This page gives calculated layer spacing, mean nearest-neighbour distance and band gap for 14 sheets that contain bismuth. The calculations were done in the unnamed code at the r2SCAN+rVV10 level.

```
crystal          form  layer spacing (Å)  mean nearest-neighbour distance (Å)  band gap (eV)
Cu2Bi2SeSO2  2 layers               8.87                                2.320          0.000
AgBiP2Se6    2 layers               6.75                                2.328          1.776
LiBiBr2Cl2   3 layers               4.97                                2.677          3.036
LaBiI2O2     3 layers               9.20                                2.719          0.805
BiSbSe3      2 layers               9.74                                2.857          0.633
Bi3Se4       2 layers              12.70                                2.901          0.000
BiSb5Te6Se3  2 layers              10.20                                2.980          0.610
Bi3SbTe5Se   2 layers              10.39                                2.981          0.754
Bi4Sb2Te8S   2 layers              10.41                                3.022          0.697
GeSnBi4Te8   2 layers              14.08                                3.039          0.812
Bi3SbTe6     2 layers              10.51                                3.054          0.808
BiSbTe3      2 layers              10.46                                3.056          0.726
Bi2Te3       2 layers              10.50                                3.096          0.877
PbBi2Te4     2 layers              14.29                                3.127          0.926
```

In this table the band gap and the mean nearest-neighbour distance do not seem to be related in any clear way.